Values of mean nearest-neighbour distance, surface energy, electron affinity and ionisation energy are given for 10 films that contain oxygen. All were calculated with PBE+D3(BJ) in CP2K.

| crystal | crystal structure | film | mean nearest-neighbour distance (Å) | surface energy (J/m²) | electron affinity (eV) | ionisation energy (eV) |
|---|---|---|---|---|---|---|
| GeSnO4(001) | P-42_1m | 12.2 Å | 1.96 | 2.408 | 5.878 | 6.003 |
| AlGaO3(10-11) | R-3 | 8.1 Å | 1.81 | 2.098 | 4.611 | 7.197 |
| Ga2SiGeO7(010) | Cm | 8.1 Å | 1.75 | 1.507 | 5.573 | 7.530 |
| NaLaO2(11-20) | R-3m | 5.4 Å | 2.34 | 1.468 | 1.587 | 3.318 |
| In2O3(0001) | R-3c | 7.4 Å | 2.09 | 1.273 | 5.224 | 6.724 |
| GeO2(100) | rutile | 4.4 Å | 1.84 | 1.099 | 6.405 | 8.701 |
| ZnO(10-10) | wurtzite | 5.6 Å | 1.90 | 1.065 | 4.554 | 5.900 |
| SrCuO2(001) | Cmcm | 7.8 Å | 2.04 | 1.038 | 3.320 | 3.941 |
| LaBiSe2O(101) | P4/nmm | 7.9 Å | 2.55 | 0.803 | 4.182 | 4.206 |
| TeO2(001) | P4_32_12 | 7.4 Å | 1.96 | 0.493 | 3.591 | 6.366 |

Across the table, the electron affinity ranges from 1.587 eV for NaLaO2(11-20) to 6.405 eV for GeO2(100). The table shows a tendency for the ionisation energy to be higher in crystals whose electron affinity is larger. Against the trend, GeSnO4(001), although its electron affinity (5.878 eV) is larger than that of AlGaO3(10-11) (4.611 eV), has an ionisation energy of 6.003 eV, which is lower than the 7.197 eV of AlGaO3(10-11). ZnO(10-10) and TeO2(001) also depart from the tendency. ZnO(10-10) has the larger electron affinity (4.554 eV vs. 3.591 eV) but the lower ionisation energy (5.900 eV vs. 6.366 eV). Averaged over the 3 crystals that contain germanium, the electron affinity is 5.952 eV. Over the others it is 3.867 eV.